# Crystals of the Cu3Au type: calculated Poisson's ratio, volume per atom and degree of spin polarisation near the Fermi level

The table below gives the Poisson's ratio, volume per atom and degree of spin polarisation near the Fermi level for 7 crystals of the Cu3Au type, all of them calculated with LDA in SIESTA.

| crystal | Poisson's ratio | volume per atom (Å³) | degree of spin polarisation (%) |
|---|---|---|---|
| VFe3 | 0.304 | 10.354 | 22.9 |
| NiPt3 | 0.343 | 13.668 | 36.5 |
| TaFe3 | 0.335 | 11.524 | 37.5 |
| NiPd3 | 0.360 | 13.234 | 52.0 |
| Ni3Pt | 0.320 | 11.294 | 56.0 |
| FeNi3 | 0.300 | 10.239 | 58.7 |
| Fe3Sn | 0.343 | 12.755 | 70.1 |

In this set, the Poisson's ratio is highest for NiPd3 and lowest for FeNi3, at 0.360 and 0.300 respectively. Crystals with a larger volume per atom tend to have a higher Poisson's ratio as well, although the trend is not strict. I find a departure from this tendency in NiPt3 and NiPd3. The volume per atom is 13.668 Å³ for NiPt3 and 13.234 Å³ for NiPd3, so it is larger for NiPt3, yet the Poisson's ratio of NiPt3, 0.343, is lower than the 0.360 of NiPd3. The 4 crystals that contain iron have a mean Poisson's ratio of 0.321, compared with 0.341 for the remaining ones.